Using VASP at the PBE level, we calculated the formation energy, effective electron mass, density and effective hole mass of 6 crystals of space group Fmm2. The values are listed below.

```
crystal	formation energy (eV/atom)	electron mass (mₑ)	density (g/cm³)	hole mass (mₑ)
Rb2Au2I3Cl3	-0.9229	0.20	4.627	0.18
Zn2Cd2TeSe3	-0.5914	0.06	5.333	0.16
Zn3CdTe2Se2	-0.5484	0.07	5.353	0.16
Mg2Zn2TeSe3	-0.8777	0.14	4.212	0.36
Sc2Ag2TeSe3	-0.8937	1.24	4.704	0.82
Cs2Au2I3Br3	-0.9249	0.23	5.180	0.21
```

The formation energy ranges from −0.9249 eV/atom for Cs2Au2I3Br3 to −0.5484 eV/atom for Zn3CdTe2Se2. If the crystals are compared in pairs, the one with the larger effective electron mass usually has the lower formation energy. The trend does not hold everywhere. Compare Zn3CdTe2Se2 and Zn2Cd2TeSe3, with an effective electron mass of 0.07 mₑ and 0.06 mₑ respectively. Although Zn3CdTe2Se2 has the larger effective electron mass, its formation energy of −0.5484 eV/atom is higher than the −0.5914 eV/atom found for Zn2Cd2TeSe3. For the 3 crystals that contain zinc, the mean formation energy comes to −0.6725 eV/atom. For all other crystals it is −0.9138 eV/atom. Calculations with PBE normally overestimate the volume slightly, and therefore underestimate the density slightly.